Minimum direct gap and density for a set of crystals that contain indium

Below are calculated values of the minimum direct gap and density for 12 crystals that contain indium. The method is HSE06, and the program is VASP 6.6.1.

| crystal | minimum direct gap (eV) | density (g/cm³) |
|---|---|---|
| ScAlIn2N4 (Cmmm) | 2.224 | 6.600 |
| Sc3In3WO12 (R3) | 4.572 | 6.302 |
| GaInHgTe4 (I-4) | 1.379 | 6.227 |
| GaInTe2 (I4/mcm) | 0.206 | 5.949 |
| InSiCN (P3m1) | 2.724 | 5.603 |
| In2AgAsSe2 (I-4m2) | 0.570 | 5.571 |
| Sc2AlInN4 (P2/m) | 2.712 | 5.467 |
| InAlSb2 (P3m1) | 1.085 | 4.992 |
| Al3Ga2InSb6 (P3m1) | 0.622 | 4.902 |
| Al3InN4 (Pmm2) | 3.326 | 4.550 |
| InAsF6 (R-3) | 5.181 | 3.809 |
| Al3InP4 (Pmm2) | 2.222 | 3.069 |

The density ranges from 3.069 g/cm³ for Al3InP4 to 6.600 g/cm³ for ScAlIn2N4. The density does not follow the minimum direct gap in any clear way in this table. ScAlIn2N4 and Al3InP4 are close in minimum direct gap (2.224 eV, 2.222 eV). They differ clearly in density (6.600 g/cm³, 3.069 g/cm³).